Listed below are 9 crystals of space group P4mm together with their band gaps. These values were obtained from SCAN calculations in VASP. All crystal structures had been relaxed with PBE before the present calculations were made. The values of mean atomic mass were taken from the formulas and are not outputs of the calculations.

| crystal | mean atomic mass (u) | band gap (eV) |
|---|---|---|
| Al3NiIrRu | 72.15 | 0.00 |
| Hf3TiC2N2 | 79.42 | 0.00 |
| Fe2Co2NiPt | 80.55 | 0.00 |
| AlCoAgPt | 97.22 | 0.00 |
| ZrPbS3 | 78.92 | 1.53 |
| RbNbO3 | 45.27 | 2.01 |
| SrTi2PbO6 | 48.65 | 2.09 |
| CaTi2PbO6 | 43.90 | 2.17 |
| BaTi2PbO6 | 53.63 | 2.26 |

Where only one element changes, moving down a group of the periodic table, the band gap does not change in one direction throughout: CaTi2PbO6 2.17 eV, SrTi2PbO6 2.09 eV, BaTi2PbO6 2.26 eV. The data indicate that mean atomic mass and band gap tend to move in opposite directions. A higher mean atomic mass is mostly accompanied by a smaller band gap. This does not hold for BaTi2PbO6 and RbNbO3. The mean atomic mass is 53.63 u for BaTi2PbO6 and 45.27 u for RbNbO3, whereas the band gap is 2.26 eV for BaTi2PbO6 and 2.01 eV for RbNbO3, so that the band gap of BaTi2PbO6 is larger. The mean atomic mass is nearly the same for Hf3TiC2N2 and ZrPbS3 (79.42 u and 78.92 u), but their band gaps differ clearly, at 0.00 eV and 1.53 eV. For the 4 crystals in the table that contain oxygen, the mean band gap amounts to 2.13 eV. The remaining crystals average 0.31 eV.